All values in the following table come from LDA calculations in CP2K and give the ionisation energy, minimum direct gap and electron affinity of 14 films with (10-10) faces. These calculations start from structures that had already been relaxed with r2SCAN.

| crystal | crystal structure | film | ionisation energy (eV) | minimum direct gap (eV) | electron affinity (eV) |
|---|---|---|---|---|---|
| InSb(10-10) | wurtzite | 15.9 Å | 4.67 | 0.3 | 4.39 |
| AlGaInAs3(10-10) | P6_3mc | 7.1 Å | 5.00 | 0.9 | 4.07 |
| Mg3Se2S(10-10) | P-3m1 | 9.8 Å | 4.48 | 0.5 | 4.05 |
| ZnTe(10-10) | P6_3mc | 7.4 Å | 5.35 | 1.5 | 3.89 |
| MgS(10-10) | P6_3mc | 3.5 Å | 4.78 | 1.0 | 3.78 |
| Al2GaB3N6(10-10) | P31m | 4.3 Å | 5.21 | 1.9 | 3.42 |
| Ge3Sn(10-10) | P-3m1 | 3.6 Å, H-capped | 4.54 | 1.2 | 3.38 |
| MgTe(10-10) | wurtzite | 4.0 Å | 6.10 | 2.8 | 3.29 |
| ZrSiC2(10-10) | P6_3mc | 8.5 Å | 3.44 | 0.5 | 3.22 |
| Al5GaN6(10-10) | P31m | 9.4 Å | 6.02 | 2.9 | 3.12 |
| MgO(10-10) | wurtzite | 8.6 Å | 5.56 | 2.8 | 2.94 |
| Cs2MgCdBr6(10-10) | P-3m1 | 6.6 Å | 6.01 | 3.4 | 2.64 |
| CsCaBr3(10-10) | P6_3/mmc | 13.4 Å | 6.34 | 4.1 | 2.22 |
| SiC(10-10) | P6_3mc | 8.0 Å, H-capped | 4.98 | 2.8 | 2.19 |

- The minimum direct gap ranges from 0.3 eV for InSb(10-10) up to 4.1 eV for CsCaBr3(10-10).
- On the whole, the ionisation energy follows the minimum direct gap: where the minimum direct gap is larger, the ionisation energy tends to be higher too.
- SiC(10-10) and ZnTe(10-10) break the pattern: SiC(10-10) has the larger minimum direct gap of the two (2.8 eV versus 1.5 eV), and still its ionisation energy (4.98 eV) is lower than that of ZnTe(10-10) (5.35 eV).